# Results for crystals of the CdI2 type: density of states near the Fermi level, volume per atom and lattice parameter c

We calculate density of states near the Fermi level, volume per atom and lattice parameter c for 11 crystals of the CdI2 type with HSE06, running the unnamed code, and list the results below. The mean atomic mass is not a calculated result. It follows directly from the formula.

```
crystal  DOS within 0.2 eV of the Fermi level (states/eV per atom)  volume per atom (Å³)  c (Å)  mean atomic mass (u)
Ti2N                                                          0.70                12.140  4.756                 36.58
BaSi2                                                         0.20                25.407  5.375                 64.50
Zr2C                                                          0.41                17.296  5.448                 64.82
Zr2N                                                          0.63                16.293  5.219                 65.48
Cu2Rh                                                         0.51                12.639  6.336                 76.67
NiTe2                                                         0.39                22.745  5.328                104.63
CoTe2                                                         0.33                22.693  5.554                104.71
Cu2Ir                                                         0.51                12.826  6.389                106.44
Hf2C                                                          0.49                16.564  5.324                123.00
Hf2N                                                          0.54                15.550  5.176                123.66
Ta2C                                                          0.21                13.736  4.937                124.64
```

The table shows the density of states near the Fermi level mostly running against the volume per atom: larger volume per atom, lower density of states near the Fermi level. Zr2C and Ta2C do not fit the tendency. With the larger volume per atom (17.296 Å³ against 13.736 Å³), Zr2C still has the higher density of states near the Fermi level (0.41 states/eV per atom against 0.21 states/eV per atom). Down one group of the periodic table the density of states near the Fermi level decreases step by step: Ti2N 0.70 states/eV per atom, Zr2N 0.63 states/eV per atom, Hf2N 0.54 states/eV per atom. Ti2N has the highest density of states near the Fermi level in the table, at 0.70 states/eV per atom, and BaSi2 the lowest, at 0.20 states/eV per atom.